We now look at 7 elemental crystals. Their Poisson's ratio and density of states near the Fermi level, as given below, come from LAK calculations carried out in VASP.

| crystal | structure | Poisson's ratio | DOS within 0.2 eV of the Fermi level (states/eV per atom) |
|---|---|---|---|
| Pt | fcc | 0.436 | 1.852 |
| W | bcc | 0.287 | 0.345 |
| Mo | bcc | 0.296 | 0.536 |
| Rh | fcc | 0.248 | 1.371 |
| Ti | fcc | 0.323 | 1.495 |
| Cr | bcc | 0.283 | 0.568 |
| Sn | diamond | 0.227 | 0.035 |

Pt has the highest Poisson's ratio of the table, 0.436. At the other end is Sn, with 0.227. Crystals with a higher Poisson's ratio mostly have a higher density of states near the Fermi level as well, although this is a tendency rather than a strict rule. Not every pair follows this. Although W has a higher Poisson's ratio than Rh (0.287 against 0.248), its density of states near the Fermi level is lower (0.345 states/eV per atom against 1.371 states/eV per atom). If we separate out the 3 crystals that have the fcc structure, their Poisson's ratio averages 0.336. For the rest, the average is 0.273.